Maximum atomic spin moment, density of states near the Fermi level and volume per atom of crystals of space group P4/mmm that contain oxygen

In this section I turn to 11 crystals of space group P4/mmm that contain oxygen. Their maximum atomic spin moment, density of states near the Fermi level and volume per atom, as listed below, come from calculations with r2SCAN that I carried out in the unnamed code.

```
crystal    max. spin moment of an atom (μB)  DOS within 0.2 eV of the Fermi level (states/eV per atom)  volume per atom (Å³)
KLaCr2O6                              1.653                                                      0.360                 11.17
BaLaCo2O6                             1.967                                                      0.464                 11.56
Sr2ZrRuO6                             1.190                                                      0.200                 13.26
Ru2SnPbO6                             1.115                                                      0.301                 12.32
Ba2TaRuO6                             0.649                                                      0.199                 13.40
Ba2HfRuO6                             1.193                                                      0.195                 13.77
BaYFe2O5                              3.745                                                      0.208                 12.74
SrTiBi2O6                             1.812                                                      0.140                 15.80
Ba2TiRuO6                             1.123                                                      0.144                 12.72
Ba2ZrRuO6                             1.191                                                      0.203                 13.91
Sr2RuPbO6                             1.544                                                      0.166                 14.00
```

Looking down the table, I see that the crystals with a higher density of states near the Fermi level mostly show a smaller volume per atom. I note an exception in Ba2ZrRuO6 and Ba2TiRuO6. Although Ba2ZrRuO6 has a higher density of states near the Fermi level (0.203 states/eV per atom) than Ba2TiRuO6 (0.144 states/eV per atom), its volume per atom of 13.91 Å³ is larger than the 12.72 Å³ found for Ba2TiRuO6. Among the crystals that contain ruthenium, of which there are 7, the density of states near the Fermi level averages 0.201 states/eV per atom, while among the rest it averages 0.293 states/eV per atom. Of the crystals in the table, BaLaCo2O6 has the highest density of states near the Fermi level, 0.464 states/eV per atom, and SrTiBi2O6 the lowest, 0.140 states/eV per atom. The series Ba2TiRuO6 0.144 states/eV per atom, Ba2ZrRuO6 0.203 states/eV per atom, Ba2HfRuO6 0.195 states/eV per atom, in which only one element changes down a group, shows no consistent rise or fall in the density of states near the Fermi level.